Density and volume per atom of crystals of space group Pm that contain ruthenium

The table lists density and volume per atom for 16 crystals of space group Pm that contain ruthenium, calculated with PET-OMat-S in UPET. Unlike the other values, the mean atomic mass is not computed. It is derived from the formula.

```
crystal        mean atomic mass (u)  density (g/cm³)  volume per atom (Å³)
Al4NiCuRhRu                    54.3            6.864                13.129
Ni3RuSi3Ge                     54.3            6.987                12.895
NiPd2RuSi4                     60.6            7.232                13.919
NiRu3Si4                       59.3            7.397                13.308
Sc2TaNbRu4Si4                  73.4            7.876                15.468
CoRuSiGe                       65.2            8.004                13.523
Ni2Ru2SiGe3                    70.7            8.405                13.965
Ni2PtRuSi2Ge2                  76.9            8.984                14.208
CoNiRu6Si4                     69.7            9.095                12.726
NiPdRu6Si4                     73.7            9.314                13.132
Ru3Mo3P2                       81.6            9.373                14.461
FeCo2Ni2Ru                     65.4            9.433                11.505
Co6NiRu                        64.2            9.445                11.281
NiPt2RuSi4                     82.8            9.678                14.205
Pt3RuSiGe3                    116.5           12.082                16.017
RhRu3W2Mo2                    120.7           13.447                14.906
```

Crystals with a larger volume per atom mostly have a higher mean atomic mass as well. The tendency does not hold for NiPd2RuSi4 and CoNiRu6Si4. Although the volume per atom of NiPd2RuSi4 (13.919 Å³) is larger than that of CoNiRu6Si4 (12.726 Å³), its mean atomic mass (60.6 u) is lower than that of CoNiRu6Si4 (69.7 u). Pt3RuSiGe3 has the largest volume per atom in the table (16.017 Å³), Co6NiRu the smallest (11.281 Å³).